Results for crystals of space group P4/mmm: elastic constant C44, mean nearest-neighbour distance, bulk modulus and shear modulus

Listed below are 13 crystals of space group P4/mmm with their elastic constant C44, mean nearest-neighbour distance, bulk modulus and shear modulus. All values were calculated with MACE-MPA-0, using MACE.

| crystal | C44 (GPa) | mean nearest-neighbour distance (Å) | bulk modulus (GPa) | shear modulus (GPa) |
|---|---|---|---|---|
| NbW3C4 | 0.7 | 2.15 | 306.67 | 48 |
| CoNi6Sn | 111.1 | 2.51 | 187.55 | 86 |
| BaSrGe2O6 | 140.3 | 2.10 | 158.28 | 109 |
| Ba2TaRuO6 | 79.1 | 2.18 | 156.08 | 71 |
| InCuSn2 | 8.3 | 3.19 | 54.13 | 6 |
| Co2PdRuSi8 | 69.7 | 2.34 | 165.93 | 41 |
| Al3Co | 7.0 | 2.54 | 92.09 | 23 |
| AlCdNi6C2 | 47.1 | 2.05 | 179.34 | 63 |
| CdCoO2 | 70.2 | 2.29 | 163.07 | 71 |
| MnCo3 | 132.9 | 2.45 | 155.87 | 47 |
| TiNbSiC | 51.6 | 2.34 | 190.36 | 74 |
| Co2NiRu | 134.7 | 2.55 | 223.78 | 117 |
| Ni3PdSi8 | 26.5 | 2.37 | 151.73 | 32 |

As a rule, though with exceptions, a crystal with a higher shear modulus here also has a higher bulk modulus. BaSrGe2O6 and NbW3C4 are an exception. The shear modulus of BaSrGe2O6, 109 GPa, exceeds that of NbW3C4, 48 GPa, yet the bulk modulus of BaSrGe2O6 is lower: 158.28 GPa against 306.67 GPa. The 3 crystals that contain carbon have a mean bulk modulus of 225.46 GPa. The others average 150.85 GPa.